The table covers 12 films with (11-20) faces. For each one it lists the minimum direct gap, ionisation energy and electron affinity, as calculated in VASP 6.6.1 with HSE06. Keep in mind that the structures were not relaxed with the same method: the relaxation was done with PBE.

\begin{tabular}{lrrrrr}
\hline
crystal & crystal structure & film & minimum direct gap (eV) & ionisation energy (eV) & electron affinity (eV) \\
\hline
Ca2HN(11-20) & P-3m1 & 7.0 Å & 1.5 & 2.847 & 1.43 \\
MgZrN2(11-20) & R-3m & 9.7 Å & 2.5 & 4.533 & 2.18 \\
In2BiSb(11-20) & – & 7 Å, Bi at the surface & 0.7 & 4.668 & 4.01 \\
SiGe5(11-20) & P3m1 & 8.1 Å, H-capped & 1.9 & 4.940 & 3.24 \\
Mg2Sn2BiAs3(11-20) & – & 9 Å, Bi at the surface & 0.8 & 5.084 & 4.28 \\
Si2Sn(11-20) & P-3m1 & 8.3 Å, H-capped & 1.9 & 5.127 & 3.27 \\
MgPbTeSe(11-20) & R3m & 4.3 Å & 2.9 & 5.705 & 3.12 \\
ZnHgSeS(11-20) & P3m1 & 8.3 Å & 2.2 & 6.469 & 4.23 \\
Na3I2Cl(11-20) & P-3m1 & 4.4 Å & 4.6 & 6.687 & 2.06 \\
Mg4TeSe3(11-20) & R3m & 4.3 Å & 3.9 & 6.739 & 3.00 \\
CdS(11-20) & wurtzite & 8.4 Å & 2.8 & 6.765 & 3.92 \\
Mg2SeS(11-20) & R3m & 10.3 Å & 3.8 & 6.799 & 3.03 \\
\hline
\end{tabular}

The highest ionisation energy in the table belongs to Mg2SeS(11-20), at 6.799 eV, and the lowest to Ca2HN(11-20), at 2.847 eV. A higher ionisation energy usually goes with a larger minimum direct gap in this table. This is a tendency, and it has exceptions. Mg2Sn2BiAs3(11-20) and MgZrN2(11-20) run against this: Mg2Sn2BiAs3(11-20) has the higher ionisation energy (5.084 eV against 4.533 eV), yet its minimum direct gap is smaller (0.8 eV against 2.5 eV). Among the crystals that contain sulfur, of which there are 3, the ionisation energy averages 6.678 eV. The rest of the table averages 5.148 eV. With 6.687 eV and 6.765 eV, Na3I2Cl(11-20) and CdS(11-20) are almost equal in ionisation energy, yet the minimum direct gap is 4.6 eV for Na3I2Cl(11-20) and 2.8 eV for CdS(11-20).